Listed here are 16 crystals of three elements together with their band gaps. The calculations used HSE06 as implemented in VASP. The crystal structures were relaxed beforehand with PBE. Only the mean atomic mass is not calculated. It is fixed by the formula.

| crystal | mean atomic mass (u) | band gap (eV) |
|---|---|---|
| HfBrCl (P4/nmm) | 98 | 0.000 |
| In2AsP (Pmm2) | 84 | 0.640 |
| AgBiSe2 (R-3m) | 119 | 0.727 |
| ZnPbS2 (R-3m) | 84 | 0.773 |
| Ag3BiSe3 (R3c) | 110 | 1.315 |
| Sc3AlN4 (Pm-3m) | 27 | 1.472 |
| Zn2TeSe (Pmc2_1) | 84 | 1.958 |
| Sr2NF (R-3m) | 52 | 2.505 |
| Cu4SO (P-43m) | 50 | 2.588 |
| GeSnC14 (P-4m2) | 22 | 2.723 |
| MgGeN2 (Pna2_1) | 31 | 3.855 |
| HfGeO4 (P-42_1m) | 53 | 4.024 |
| SnSiO4 (Cc) | 35 | 4.573 |
| CdSO4 (Pmn2_1) | 35 | 4.999 |
| TiSiO4 (Cc) | 23 | 5.553 |
| MgHfO3 (R3c) | 50 | 6.839 |

On the whole, mean atomic mass runs against band gap: where the band gap is larger, the mean atomic mass tends to be lower. The trend does not hold for HfGeO4 and Sc3AlN4. Although the band gap of HfGeO4 is larger (4.024 eV versus 1.472 eV), its mean atomic mass is higher (53 u versus 27 u). Averaged over the 6 crystals that contain oxygen, the band gap is 4.763 eV. The remaining crystals average 1.597 eV. Band gap ranges from 0.000 eV for HfBrCl up to 6.839 eV for MgHfO3.